### Table of entropy at 298 K and volume per atom, crystals of the Cu3Au type

The table holds calculated entropy at 298 K and volume per atom of 8 crystals of the Cu3Au type. Method: PET-OMAD-S. Program: UPET 0.3.1.

| crystal | entropy at 298 K (J/(K·mol of atoms)) | volume per atom (Å³) |
|---|---|---|
| Al3Rh | 28 | 14.227 |
| AlAg3 | 40 | 16.212 |
| CdAu3 | 49 | 17.454 |
| Sr3Ca | 51 | 48.834 |
| NbZn3 | 33 | 14.581 |
| Pd3Ir | 34 | 14.312 |
| IrRu3 | 31 | 13.521 |
| Pt3Ru | 37 | 14.558 |

Sorted by entropy at 298 K, the crystals show a mostly rising volume per atom. A crystal with a higher entropy at 298 K usually has a larger volume per atom. Pd3Ir and NbZn3 break the trend. The entropy at 298 K is higher for Pd3Ir (34 J/(K·mol of atoms)) than for NbZn3 (33 J/(K·mol of atoms)). The volume per atom is smaller for Pd3Ir (14.312 Å³) than for NbZn3 (14.581 Å³). The volume per atom is largest for Sr3Ca (48.834 Å³) and smallest for IrRu3 (13.521 Å³).